Calculated distance to the site's neighbours and change in volume per atom of phosphorus-doped crystals

The table below collects the calculated distance to the site's neighbours and change in volume per atom of 7 phosphorus-doped crystals, obtained with PBEsol in the unnamed code.

```
crystal      crystal structure                     defect  mean distance to neighbours (Å)  change in volume (%)
Sr3Al2O6                I4/mmm  P-doped, cell of 44 atoms                             2.23                   4.2
Mg3Nb6O11                P-3m1  P-doped, cell of 40 atoms                             2.42                   2.8
SiGe6Sn5                  P31m  P-doped, cell of 36 atoms                             2.58                  -0.2
In2SbAs                  I-42d  P-doped, cell of 32 atoms                             2.58                  -0.7
PbSe2                   I4/mcm  P-doped, cell of 24 atoms                             2.28                  -1.0
Mg2Hg2TeSe3                R3m  P-doped, cell of 32 atoms                             2.47                  -1.0
HfSiO4                   P-6m2  P-doped, cell of 36 atoms                             2.22                  -3.3
```

Judging from this table, the distance to the site's neighbours says little about the change in volume per atom.